## Crystals that contain nitrogen, computed effective hole mass and mean nearest-neighbour distance

For 13 crystals that contain nitrogen, the effective hole mass and mean nearest-neighbour distance were calculated with PBEsol using VASP. The results are collected in the following table. The mean atomic mass is derived from the formula alone and does not come from the calculations.

```
crystal      structure  hole mass (mₑ)  mean atomic mass (u)  mean nearest-neighbour distance (Å)
TaNbN2            Imm2            0.15                  75.5                               2.2150
BeAgN           P2_1/c            0.72                  43.6                               1.8286
Y2Sc3InN6         C2/m            0.58                  42.6                               2.2798
Ca3AsN            Pnma            0.25                  41.8                               2.5107
YAl2InN4          Pmmm            0.57                  39.2                               2.2218
MgMoN2        P6_3/mmc            0.41                  37.1                               2.1179
MgCd2C3N6         C2/m            0.87                  30.8                               1.5020
Sc2Al3Ga3N8         Pm            0.67                  30.8                               1.9325
Zn2AlPN4           I-4            1.14                  30.6                               1.7797
Al2GaN3           C222            0.61                  27.6                               1.9028
YAlB2N4            R3m            0.72                  24.2                               1.7022
CaSiN2           I-42d            1.27                  24.0                               1.9210
Sc3Al5N8            Cm            2.86                  23.9                               1.9232
```

In most cases, a crystal with a larger mean nearest-neighbour distance has a smaller effective hole mass. Sc3Al5N8 and YAlB2N4 run against this tendency. Sc3Al5N8 has the larger mean nearest-neighbour distance of the two (1.9232 Å against 1.7022 Å), yet its effective hole mass is larger (2.86 mₑ against 0.72 mₑ). Ca3AsN shows the largest mean nearest-neighbour distance, 2.5107 Å, whereas MgCd2C3N6 shows the smallest, 1.5020 Å.